# Results for crystals with the spinel structure (minimum optical phonon frequency, maximum zone-centre phonon frequency without LO shift and lattice parameter a)

For this table I ran VASP with PBE on 12 crystals with the spinel structure and took their minimum optical phonon frequency, maximum zone-centre phonon frequency without LO shift and lattice parameter a from the output. The mean atomic mass I list is simply worked out from the formula of each crystal.

```
crystal   min. optical phonon at Γ (cm⁻¹)  mean atomic mass (u)  max. phonon at Γ, no LO shift (cm⁻¹)    a (Å)
Na2MoO4                               109                 29.42                                 869.1   9.2168
ZnAl2S4                               120                 35.37                                 426.8  10.0854
ZnAl2Se4                               88                 62.18                                 370.4  10.6944
Y2MgSe4                                47                 74.00                                 239.3  11.6818
Mg2SnO4                               143                 33.05                                 676.9   8.6664
CaBi2O4                              −122                 74.58                                 486.9  10.0143
Y2MnSe4                                46                 78.38                                 224.9  11.5970
Al2CdS4                                96                 42.09                                 413.5  10.3705
ZnAl2O4                               184                 26.19                                 738.9   8.1773
La2CdS4                                24                 74.07                                 288.3  11.7781
Mg2TiO4                               196                 22.92                                 747.9   8.4570
Al2HgS4                                65                 54.68                                 414.6  10.3976
```

I see a general trend: a higher minimum optical phonon frequency usually comes with a lower mean atomic mass. ZnAl2S4 and Na2MoO4 don't fit the trend. Although ZnAl2S4 has the higher minimum optical phonon frequency (120 cm⁻¹ versus 109 cm⁻¹), its mean atomic mass is higher: 35.37 u against 29.42 u.

I should explain the minus signs in the phonon table. Each one marks an imaginary frequency, which means the structure would not stay in this form.